# Results on minimum direct gaps for crystals that contain selenium

For 7 crystals that contain selenium, minimum direct gaps were calculated with GPAW at the HSE06@PBE level, and the results are collected below. These results rest on structures relaxed earlier with PBE+D3(BJ). As for the mean atomic mass, it is given by the formula rather than computed.

```
crystal     structure  mean atomic mass (u)  minimum direct gap (eV)
Al2SeS          P-3m1                  41.2                      3.1
W2Mo2Se3S5         Pm                  79.7                      1.7
Mo4Se5S3           Pm                  72.9                      1.6
ZrSeS            P2/m                  67.4                      1.4
SnSe2          P6_3mc                  92.2                      1.1
GaIn3Se4           Pm                  91.3                      1.0
Bi4Se5S          C2/m                 126.3                      0.5
```

As a rule, a higher mean atomic mass goes along with a smaller minimum direct gap in this table. For W2Mo2Se3S5 and ZrSeS, things go the other way: W2Mo2Se3S5 leads in mean atomic mass with 79.7 u against 67.4 u, but its minimum direct gap is larger, at 1.7 eV compared with 1.4 eV. Among these crystals, Al2SeS has the largest minimum direct gap (3.1 eV) and Bi4Se5S the smallest (0.5 eV).